This brief covers 10 crystals that contain zinc. The formation energies in the table come from my PBEsol+D3 calculations in GPAW 26.7.0. I took the mean atomic mass from the formula, not from the calculations.

```
crystal             formation energy (eV/atom)  mean atomic mass (u)
ZnHgSe2 (Cm)                             -0.39                105.98
ZnBePb2As4 (I-42m)                        0.00                 98.56
ZnSnAs2 (I-42d)                          -0.16                 83.48
Zn2GeSnAs4 (I-4)                         -0.14                 77.72
ZnBeSn2As4 (I-42m)                       -0.16                 76.44
ZnAlGaSe4 (I-4)                          -0.72                 68.28
ZnIn4CdS8 (F-43m)                        -0.75                 63.82
ZnIn2S4 (spinel)                         -0.76                 60.47
Mg3ZnSe4 (P-43m)                         -1.06                 56.77
MgZn2S3 (P3m1)                           -1.07                 41.87
```

The formation energy is highest for ZnBePb2As4 and lowest for MgZn2S3, at 0.00 eV/atom and -1.07 eV/atom respectively. On the whole, the mean atomic mass follows the formation energy: a higher formation energy mostly comes with a higher mean atomic mass.

I note an exception in Zn2GeSnAs4 and ZnHgSe2. The formation energy is -0.14 eV/atom for Zn2GeSnAs4 and -0.39 eV/atom for ZnHgSe2, and the mean atomic mass is 77.72 u and 105.98 u, so the mean atomic mass of Zn2GeSnAs4 is lower. Mean formation energy: -0.12 eV/atom for the 4 crystals that contain arsenic, -0.79 eV/atom for all others.